Oxygen vacancies in crystals that contain oxygen and their defect formation energy and gap between filled and empty levels

The following table gives defect formation energy and gap between filled and empty levels for 7 oxygen vacancies in crystals that contain oxygen. Each value is a calculated one. The method is PBEsol, and the program is VASP.

| crystal | crystal structure | defect | defect formation energy (eV) | gap between filled and empty levels (eV) |
|---|---|---|---|---|
| WO3 | P4/nmm | O vacancy (next to 2 W), cell of 31 atoms | 3.631 | 0.000 |
| ZnSb2O6 | P4_2/mnm | O vacancy (site 2 of 2), cell of 35 atoms | 3.455 | 0.169 |
| ZnCdSnO4 | Imma | O vacancy (next to 2 Cd, 1 Sn and 1 Zn), cell of 27 atoms | 3.209 | 0.361 |
| Y2VGaO7 | Cm | O vacancy (site 1 of 5), cell of 32 atoms | 5.478 | 0.646 |
| Na2NbBiO6 | R3 | O vacancy (site 1 of 2), cell of 29 atoms | 0.944 | 0.915 |
| MgSe2O5 | Pbcn | O vacancy (site 2 of 3), cell of 31 atoms | 2.668 | 1.645 |
| NbInSi2O8 | I-4m2 | O vacancy (3-fold site), cell of 35 atoms | 5.026 | 1.839 |

The defect formation energy ranges from 0.944 eV for the O vacancy in Na2NbBiO6 to 5.478 eV for the O vacancy in Y2VGaO7. There is no clear trend between the defect formation energy and the gap between filled and empty levels among these crystals. The energies are for neutral defects. Atoms are taken from or given to the pure elements.